For 10 crystals that contain titanium, the table gives the formation energy, product of resistivity and mean free path and c-axis Drude plasma energy, all calculated in the unnamed code at the PBEsol level.

```
crystal,structure,formation energy (eV/atom),resistivity × mean free path (×10⁻¹⁶ Ω m²),c-axis Drude plasma energy (eV)
TiTaMoP3,P3m1,-0.98,30.10,2.37
TiCoIr2,P4mm,-0.20,9.62,3.15
TiCuW,P4/nmm,-0.14,11.20,3.61
ZrTi2C3,P-3m1,-0.87,25.21,3.67
Ti2Al,P6_3/mmc,-0.32,11.93,3.80
Ti2VC3,P-3m1,-0.81,12.67,4.29
Ti2AlPt,I4/mmm,-0.71,6.98,4.48
Ti3W,P4/mmm,0.05,5.31,4.49
TiGa3,P4/mmm,-0.19,10.03,4.99
TiTaCN,P3m1,-1.14,15.12,5.15
```

Among these, Ti3W has the highest formation energy (0.05 eV/atom) and TiTaCN has the lowest formation energy (-1.14 eV/atom). On the whole, a larger product of resistivity and mean free path goes along with a lower formation energy in this table. Compare TiCuW with Ti2AlPt. Although the product of resistivity and mean free path of TiCuW is larger (11.20 ×10⁻¹⁶ Ω m² against 6.98 ×10⁻¹⁶ Ω m²), its formation energy is higher, at -0.14 eV/atom against -0.71 eV/atom. For the 3 crystals that contain carbon, the mean formation energy comes to -0.94 eV/atom. The remaining crystals average -0.36 eV/atom.